## Table of films that contain gold with computed mean nearest-neighbour distance, surface energy and ionisation energy

We computed mean nearest-neighbour distance, surface energy and ionisation energy with PBE in Quantum ESPRESSO 7.5 for 7 films that contain gold, and the table gives the results.

```
crystal            crystal structure   film  mean nearest-neighbour distance (Å)  surface energy (J/m²)  ionisation energy (eV)
LaAuO2(11-20)                   R-3m  7.8 Å                                 2.09                   0.63                   4.321
CuAuI2(11-20)                   P3m1  6.7 Å                                 2.61                  −0.03                   5.225
ScAuGe(11-20)                 P6_3mc  8.7 Å                                 2.63                   1.24                   4.130
Na2Au2TeSe(010)                 Amm2  9.3 Å                                 2.68                   0.04                   5.176
Sr2AgAuBi2(11-20)              P-6m2  4.9 Å                                 2.92                   0.52                   3.821
RbAu(110)                  CsCl type  8.9 Å                                 3.59                   0.15                   3.730
CsAu(110)                  CsCl type  9.3 Å                                 3.74                   0.13                   3.876
```

At one end of the ionisation energy range we find CuAuI2(11-20) with 5.225 eV, and at the other end RbAu(110) with 3.730 eV. For most of these crystals, a higher ionisation energy goes along with a smaller mean nearest-neighbour distance. The tendency does not hold for CuAuI2(11-20) compared with LaAuO2(11-20). Although the ionisation energy of CuAuI2(11-20) is higher, at 5.225 eV against 4.321 eV, its mean nearest-neighbour distance of 2.61 Å is larger than the 2.09 Å of LaAuO2(11-20). With ionisation energies of 3.821 eV and 3.876 eV, Sr2AgAuBi2(11-20) and CsAu(110) are almost alike in this respect, yet their mean nearest-neighbour distances differ clearly (2.92 Å and 3.74 Å).